# Ruthenium-doped crystals, with computed density of states near the Fermi level, distance to the site's neighbours and substitution energy

Listed below are the density of states near the Fermi level, distance to the site's neighbours and substitution energy of 8 ruthenium-doped crystals. None of the values is taken from experiment: each was calculated with HSE06, with the unnamed plane-wave code used for the runs.

\begin{tabular}{lrrrrr}
\hline
crystal & crystal structure & defect & DOS within 0.4 eV of the Fermi level (states/eV per atom) & mean distance to neighbours (Å) & substitution energy (eV) \\
\hline
Ir5Sn7 & I4mm & Ru-doped, cell of 36 atoms & 0.32 & 2.725 & 0.408 \\
Ir3W & P6\_3/mmc & Ru-doped, cell of 24 atoms & 0.41 & 2.709 & -0.136 \\
VIr3 & Cu3Au type & Ru-doped, cell of 32 atoms & 0.36 & 2.667 & 0.422 \\
IrGe4 & P3\_121 & Ru-doped, cell of 30 atoms & 0.18 & 2.515 & 0.385 \\
CuRh2Si & Heusler & Ru-doped, cell of 32 atoms & 0.29 & 2.508 & 0.902 \\
MoP2 & Cmc2\_1 & Ru-doped, cell of 36 atoms & 0.11 & 2.472 & 0.614 \\
NbN & WC type & Ru-doped, cell of 36 atoms & 0.08 & 2.308 & 3.943 \\
IrO2 & P4\_2/mnm & Ru-doped, cell of 24 atoms & 0.36 & 1.957 & -0.774 \\
\hline
\end{tabular}

Of the crystals listed, Ru-doped Ir3W has the highest density of states near the Fermi level (0.41 states/eV per atom), while Ru-doped NbN has the lowest density of states near the Fermi level (0.08 states/eV per atom). As a rule, though not without exceptions, the substitution energy is lower for those crystals whose density of states near the Fermi level is higher. Exceptions do occur. For Ru-doped VIr3, a density of states near the Fermi level of 0.36 states/eV per atom is found together with a substitution energy of 0.422 eV, and for Ru-doped IrGe4, a density of states near the Fermi level of 0.18 states/eV per atom together with a substitution energy of 0.385 eV. Thus Ru-doped VIr3 has the higher density of states near the Fermi level, but its substitution energy is higher. A mean density of states near the Fermi level of 0.33 states/eV per atom is obtained for the 5 crystals that contain iridium, and one of 0.16 states/eV per atom for the rest.